Below you'll find density and lattice parameter a for 16 crystals of space group P3m1 that contain sulfur. These are calculated values. I used SIESTA with optB88-vdW. The mean atomic mass follows from the formula alone. The calculations don't give it.

```
crystal	mean atomic mass (u)	density (g/cm³)	a (Å)
Hg3TeS2	132.2	7.641	4.33
Hf2Te2SeS	120.5	7.359	3.83
Cd2Hg2TeS3	106.2	6.143	4.32
In4Te2SeS	103.2	5.187	4.22
Hf2TeS3	96.8	6.515	3.72
GaIn3Te2S2	91.7	4.935	4.12
Zr2Te2SeS	91.4	5.496	3.86
In4Se3S	91.0	5.035	4.08
In2Ag2HgS5	80.6	4.916	4.17
ZrHfSeS3	74.1	5.324	3.68
Ga4TeSeS2	68.7	4.503	3.84
Ga4Se3S	68.5	4.525	3.80
ZnIn2Ag2S5	67.1	4.322	4.05
Mg2Cd2TeS3	62.2	3.826	4.24
Zn3SeS2	56.5	4.360	3.93
Mg3HgSeS3	56.1	3.710	4.14
```

ZrHfSeS3 has the smallest lattice parameter a here, 3.68 Å. At the other end is Hg3TeS2, with 4.33 Å. Sorting by mean atomic mass doesn't put the lattice parameters a in any clear order. The mean lattice parameter a is 3.74 Å for the 3 crystals that contain hafnium. For all others it is 4.08 Å.